Using VASP and PBE, I worked out the density, mean nearest-neighbour distance and formation energy of 6 crystals that contain arsenic. The results are gathered in the table.

\begin{tabular}{lrrr}
\hline
crystal & density (g/cm³) & mean nearest-neighbour distance (Å) & formation energy (eV/atom) \\
\hline
BaFe2AsP (I4mm) & 6.21 & 2.46 & -0.68 \\
ZrAs (rock salt) & 6.74 & 2.74 & -1.09 \\
ZrAs (NiAs type) & 6.55 & 2.76 & -1.10 \\
GaIn2As3 (P6\_3mc) & 5.24 & 2.59 & -0.24 \\
Ga2In3As2P3 (Cm) & 4.74 & 2.51 & -0.27 \\
Mg14SiAs (Amm2) & 2.11 & 3.01 & 0.00 \\
\hline
\end{tabular}

I see a general tendency for the density to be lower when the formation energy is higher. It is a tendency, not a law. The rule does not hold for ZrAs (rock salt) compared with ZrAs (NiAs type). Its formation energy is higher (-1.09 eV/atom versus -1.10 eV/atom), but its density is higher (6.74 g/cm³ versus 6.55 g/cm³). Of all the crystals in the table, ZrAs (rock salt) has the highest density, 6.74 g/cm³. The lowest density, 2.11 g/cm³, belongs to Mg14SiAs.